**Calculated minimum direct gaps for crystals that contain barium**

Minimum direct gaps of 18 crystals that contain barium, from optB88-vdW calculations in CP2K. Geometries come from a relaxation with PBEsol. The mean atomic mass is not calculated but taken from the formula.

```
crystal	mean atomic mass (u)	minimum direct gap (eV)
BaCd2As2 (P-3m1)	102.4	0.266
Ba2ZnWO6 (Fm-3m)	62.0	3.227
BaTi2PbO6 (I4mm)	53.6	2.078
BaHfS3 (P4mm)	82.4	1.165
BaH2 (Pnma)	46.4	3.487
BaCu2Se2 (I4/mmm)	84.5	0.314
Ba2ZnTeO6 (Fm-3m)	56.4	0.781
Ba2ZnMoO6 (Fm-3m)	53.2	2.462
Ba3ZrTi2O9 (P4mm)	49.5	2.057
BaClF (P4/nmm)	63.9	5.388
BaMg2As2 (P-3m1)	67.2	1.496
BaHfS3 (cubic perovskite)	82.4	1.162
BaHfS3 (I4/mcm)	82.4	1.376
Ba2HfTiO6 (P4/mmm)	59.7	2.042
Ba2ZrTiO6 (Fm-3m)	51.0	2.335
BaCaF4 (R-3m)	42.2	6.664
Ba2ZrTiO6 (P4/mmm)	51.0	2.035
Ba10Br4N5Cl (R-3m)	89.9	1.172
```

On the whole, the larger the minimum direct gap, the lower the mean atomic mass. Against the trend, BaClF has a larger minimum direct gap than Ba2ZrTiO6 (P4/mmm), 5.388 eV against 2.035 eV, while its mean atomic mass of 63.9 u is higher than the 51.0 u of Ba2ZrTiO6 (P4/mmm). The tendency also fails for Ba2ZnWO6 and Ba3ZrTi2O9: with a larger minimum direct gap than Ba3ZrTi2O9 (3.227 eV against 2.057 eV), Ba2ZnWO6 still has a higher mean atomic mass (62.0 u against 49.5 u). Of all entries, BaCaF4 has the largest minimum direct gap and BaCd2As2 the smallest minimum direct gap, with 6.664 eV and 0.266 eV.